The table lists the density and lattice parameter a of 10 crystals of space group P4mm that contain nitrogen, calculated with r2SCAN in the unnamed code.

\begin{tabular}{lrr}
\hline
crystal & density (g/cm³) & a (Å) \\
\hline
Nb2W2CN & 12.598 & 3.137 \\
Zr2TaWN2 & 10.774 & 3.024 \\
ZrTi2TaN4 & 8.384 & 3.098 \\
ZrHfTi2N4 & 8.087 & 3.132 \\
ZrTiMo2N4 & 7.695 & 3.050 \\
ZrNbCN & 7.430 & 3.217 \\
Zr2Nb2CN & 7.200 & 3.150 \\
Ti2Nb2CN3 & 6.762 & 3.080 \\
Ti2HgN2 & 6.527 & 3.892 \\
Ti3VCN3 & 5.482 & 2.988 \\
\hline
\end{tabular}

The density does not follow the lattice parameter a in any recognisable way within this table. Taking the 6 crystals that contain titanium as a group, their mean density is 7.156 g/cm³, against 9.501 g/cm³ for all others. No crystal here exceeds Nb2W2CN in density, and none falls below Ti3VCN3.